# Crystals that contain hafnium: volume per atom and formation energy

The table below holds the volume per atom and formation energy for 9 crystals that contain hafnium. All values are computed with PBE in VASP 6.6.1.

```
crystal,structure,volume per atom (Å³),formation energy (eV/atom)
HfTaV2N4,P3m1,10.0,-1.135
HfW3N4,Cmmm,10.6,-0.272
HfTa2W4N7,C2/m,10.9,-0.515
Zr6Hf2C3N5,C2,12.4,-1.509
HfWSn2O8,Pmmm,12.7,-2.110
HfMnSi2,Immm,14.3,-0.668
HfMoP2,P-3m1,16.1,-0.852
HfSi2SnS8,Pmmm,20.9,-0.477
Ca2ZrHfTe6,P2_1/c,31.3,-1.079
```

In this table I see no clear relation between the formation energy and the volume per atom. The mean volume per atom comes to 11.0 Å³ over the 4 crystals that contain nitrogen, and to 19.1 Å³ over all others. PBE usually gives volumes slightly larger than measured ones, and so densities that are slightly too low.